**Volume per atom and lattice parameter c of crystals of space group Ama2 that contain sulfur**

The table below lists the volume per atom and lattice parameter c of 9 crystals of space group Ama2 that contain sulfur. All values were calculated with PET-OMat-S in UPET 0.3.1.

| crystal | volume per atom (Å³) | c (Å) |
|---|---|---|
| Zn4TeSe2S | 24.136 | 11.5486 |
| CdCu2SiS4 | 20.540 | 11.5473 |
| In2CdS4 | 27.156 | 11.2902 |
| TiZnCu2Se2S2 | 20.835 | 11.1382 |
| AgGaS2 | 22.433 | 10.9550 |
| CuAgHgGeS4 | 22.435 | 10.9234 |
| Cu2ZnSnS4 | 20.534 | 10.9027 |
| LiGa2CuS4 | 19.617 | 10.7305 |
| ZnCu2GeS4 | 19.450 | 10.5976 |

As a rule, crystals with a larger volume per atom also have a larger lattice parameter c, though the rule does not hold in every case. We can see an exception when we compare CuAgHgGeS4 with CdCu2SiS4. CuAgHgGeS4 has the larger volume per atom (22.435 Å³ against 20.540 Å³), and yet its lattice parameter c of 10.9234 Å is smaller than the 11.5473 Å of CdCu2SiS4.

These results say nothing about whether each crystal can be made in practice. A few of them exist only on paper.